Substitution energy, distance to the site's neighbours, density of states near the Fermi level and change in volume per atom of point defects in crystals that contain molybdenum

The table holds the substitution energy, distance to the site's neighbours, density of states near the Fermi level and change in volume per atom of 7 point defects in crystals that contain molybdenum. All values are my own calculations with PBEsol, run in the unnamed plane-wave code.

| crystal | crystal structure | defect | substitution energy (eV) | mean distance to neighbours (Å) | DOS within 0.4 eV of the Fermi level (states/eV per atom) | change in volume (%) |
|---|---|---|---|---|---|---|
| MoP | WC type | Nb-doped, cell of 36 atoms | -0.56 | 2.47 | 0.4 | 0.5 |
| Mo3B2 | P4/mbm | Nb-doped, cell of 30 atoms | -0.23 | 2.63 | 0.5 | 0.6 |
| MoB2 | R-3m | W-doped, cell of 24 atoms | 0.26 | 2.33 | 0.3 | 0.1 |
| VMoN2 | P-6m2 | Ta-doped, cell of 36 atoms | 0.42 | 2.12 | 0.4 | 1.5 |
| Mo | bcc | Rh-doped, cell of 32 atoms | 0.47 | 2.75 | 0.7 | -0.3 |
| WMoSi2Ge2 | Amm2 | Mn-doped, cell of 36 atoms | 0.47 | 2.62 | 0.2 | -0.9 |
| MoN | P6_3/mmc | Ge-doped, cell of 32 atoms | 3.05 | 2.31 | 0.4 | 1.3 |

Ta-doped VMoN2 has the largest change in volume per atom in the table, 1.5 %, and Mn-doped WMoSi2Ge2 the smallest, -0.9 %. On the whole, the distance to the site's neighbours is smaller where the change in volume per atom is larger. Compare Nb-doped Mo3B2 with W-doped MoB2: the first has the larger change in volume per atom (0.6 % against 0.1 %) and still the larger distance to the site's neighbours (2.63 Å against 2.33 Å). These are neutral defects. Any atoms added or removed are exchanged with the pure elements.